The maximum gap near the Fermi level and change in volume per atom of 10 point defects in crystals that contain copper are listed below. They were computed with Quantum ESPRESSO, using PBEsol.

```
crystal    crystal structure                      defect  max. gap near the Fermi level (eV)  change in volume (%)
Cs3CuO              P6_3/mmc   F-doped, cell of 30 atoms                               1.557                  0.42
NbCu3S4                P-43m                     12.5% P                               1.446                  0.06
BaCu2O2             I4_1/amd                       25% H                               1.398                 -0.23
HfZnCu2S4                I-4  Ag-doped, cell of 32 atoms                               1.300                  1.61
AlGaCu2O4              P-3m1  Cd-doped, cell of 32 atoms                               1.299                  3.50
Cu3AgI4                P-43m                      25% Te                               1.116                 -1.58
KTiCuN2                P-4m2                    16.7% Sr                               0.940                 -1.39
Cu2O                   Pn-3m                     12.5% N                               0.600                 -0.42
AlInCu2O4              P-3m1  Mg-doped, cell of 32 atoms                               0.438                  1.21
CdCu2GeS4             Pmn2_1                    6.25% Br                               0.346                  2.24
```

Of all crystals in the table, F-doped Cs3CuO has the largest maximum gap near the Fermi level, at 1.557 eV. The smallest maximum gap near the Fermi level belongs to CdCu2GeS4 with 6.25% Br, at 0.346 eV. No clear link between the change in volume per atom and the maximum gap near the Fermi level can be seen here.